For 7 crystals of four elements, the density of states near the Fermi level and Fermi velocity were calculated with AM05 using SIESTA, and the results are collected in the table below. Mean atomic masses are included for reference. They are fixed by the composition and do not come from the calculations.

\begin{tabular}{lrrrr}
\hline
crystal & structure & DOS within 0.2 eV of the Fermi level (states/eV per atom) & mean atomic mass (u) & mean Fermi velocity (×10⁵ m/s) \\
\hline
GeSnSbCl & Amm2 & 0.5 & 87 & 6.3 \\
ZrHfSiC & P4/mmm & 0.2 & 77 & 4.3 \\
ZrHfSiGe & P4/mmm & 0.2 & 93 & 4.1 \\
InCoCuAu & F-43m & 0.8 & 109 & 3.8 \\
NiRuWMo & Pmm2 & 0.9 & 110 & 3.5 \\
GaAuTeSe & R3m & 0.2 & 118 & 3.4 \\
TaVRuW & F-43m & 0.6 & 129 & 3.0 \\
\hline
\end{tabular}

Crystals with a higher mean atomic mass tend, on the whole, to have a lower Fermi velocity. One departure from the trend involves GeSnSbCl and ZrHfSiC. The mean atomic mass is 87 u for GeSnSbCl and 77 u for ZrHfSiC, whereas the Fermi velocity is 6.3 ×10⁵ m/s and 4.3 ×10⁵ m/s respectively, so the Fermi velocity of GeSnSbCl is higher despite its higher mean atomic mass. The Fermi velocity ranges from 3.0 ×10⁵ m/s for TaVRuW up to 6.3 ×10⁵ m/s for GeSnSbCl.